Calculations with PBE in VASP gave the net spin moments per atom of 12 crystals that contain vanadium, which are collected in this table. All crystals were taken in structures that had already been relaxed with PBEsol. The column of mean atomic mass was derived from the formulas alone.

```
crystal       structure  net moment per atom (μB)  mean atomic mass (u)
Ca2VFeO6         P4/mmm                      0.25                  28.3
SrCaVO4            I4mm                      0.12                  34.7
VRuO3               R3c                      0.20                  40.0
VNiP       half-Heusler                      0.59                  46.9
Zr3VN4             Cmmm                      0.15                  47.6
V6NiSi             Pm-3                      0.23                  49.1
VSnS4              Cmmm                      0.18                  49.6
Zr3VMo2N6          P3m1                      0.04                  50.0
V3Ga              Pm-3n                      0.14                  55.6
Hf3VN4             Cmmm                      0.15                  80.3
TaVSe5             I4mm                      0.06                  89.5
LuVIn              Fmm2                      0.00                 113.6
```

In most cases, a higher mean atomic mass went with a smaller net spin moment per atom. The tendency did not hold for V6NiSi and SrCaVO4. V6NiSi had a mean atomic mass of 49.1 u and a net spin moment per atom of 0.23 μB, while SrCaVO4 had 34.7 u and 0.12 μB, so the higher mean atomic mass came with the larger net spin moment per atom. The values for Hf3VN4 and Zr3VMo2N6 did not follow the tendency either. The mean atomic mass was 80.3 u for Hf3VN4 and 50.0 u for Zr3VMo2N6, so it was higher for Hf3VN4, and yet the net spin moment per atom of Hf3VN4, at 0.15 μB, was larger than the 0.04 μB of Zr3VMo2N6. The calculated net spin moment per atom was largest for VNiP (0.59 μB) and smallest for LuVIn (0.00 μB). Similar mean atomic masses did not mean similar net spin moments per atom. VNiP and Zr3VN4 had mean atomic masses of 46.9 u and 47.6 u but net spin moments per atom of 0.59 μB and 0.15 μB.